The table below lists the minimum direct gaps of 16 crystals of space group P-6m2, calculated with HSE06@PBE in GPAW 26.7.0. The crystal structures used in these calculations had previously been relaxed with PBE+D3(BJ). The mean atomic mass requires no calculation of the kind reported here, since it is fixed by the chemical formula.

```
crystal  minimum direct gap (eV)  mean atomic mass (u)
B4PN3                        0.4                    15
B6PN5                        0.7                    14
InTe                         0.7                   121
B2PN                         0.8                    17
Ga4PN3                       0.9                    44
Ga6PN5                       1.0                    43
AlB7As8                      1.0                    44
InS                          1.5                    73
Mo2SeS3                      1.5                    61
W3MoSe8                      1.9                   107
W3MoS8                       2.1                    75
WMoS4                        2.1                    68
LiBiO2                       2.2                    62
Al4PN3                       2.3                    23
Al6PN5                       2.3                    22
Ga3AlN4                      3.0                    37
```

No clear relation between minimum direct gap and mean atomic mass is apparent in this table. Ga3AlN4 shows the largest minimum direct gap in the set, 3.0 eV, while the smallest minimum direct gap, 0.4 eV, is found for B4PN3. Taking separately the 4 crystals that contain boron, one finds a mean minimum direct gap of 0.7 eV for them and of 1.8 eV for the rest. In the sequence B6PN5 0.7 eV, Al6PN5 2.3 eV, Ga6PN5 1.0 eV, only one element changes, descending one group of the periodic table, and the minimum direct gap rises at some steps and falls at others.